### Minimum direct gap, surface energy, electron affinity and ionisation energy of films that contain selenium from calculation

Using Quantum ESPRESSO 7.5, we computed the minimum direct gap, surface energy, electron affinity and ionisation energy of 7 films that contain selenium at the PBE level. The results are listed in the table.

| crystal | crystal structure | film | minimum direct gap (eV) | surface energy (J/m²) | electron affinity (eV) | ionisation energy (eV) |
|---|---|---|---|---|---|---|
| ZnIn2Se4(101) | I-42m | 5.2 Å | 1.6 | 0.29 | 4.82 | 6.20 |
| GaCuSe2(110) | I-42d | 8.1 Å | 1.0 | 0.32 | 4.13 | 5.12 |
| ZnSe2(110) | Pa-3 | 6.7 Å | 0.8 | 0.34 | 4.34 | 5.08 |
| In2Se3(100) | Imm2 | 10.4 Å | 1.2 | 0.29 | 4.53 | 5.64 |
| Cd5Te3Se2(010) | Cm | 4.6 Å | 1.9 | 0.17 | 3.64 | 5.54 |
| GeSe2(100) | Fdd2 | 12.7 Å | 1.2 | 0.25 | 4.26 | 5.42 |
| Hg2SeS(11-20) | P3m1 | 4.3 Å | 1.4 | 0.07 | 4.20 | 5.60 |

Values of the minimum direct gap span the interval between 0.8 eV, found for ZnSe2(110), and 1.9 eV, found for Cd5Te3Se2(010). A larger minimum direct gap is, for most of the crystals, accompanied by a lower surface energy. Comparing ZnIn2Se4(101) and GeSe2(100) shows a deviation from this behaviour, since ZnIn2Se4(101) combines a larger minimum direct gap (1.6 eV against 1.2 eV) with a surface energy that is higher (0.29 J/m² against 0.25 J/m²).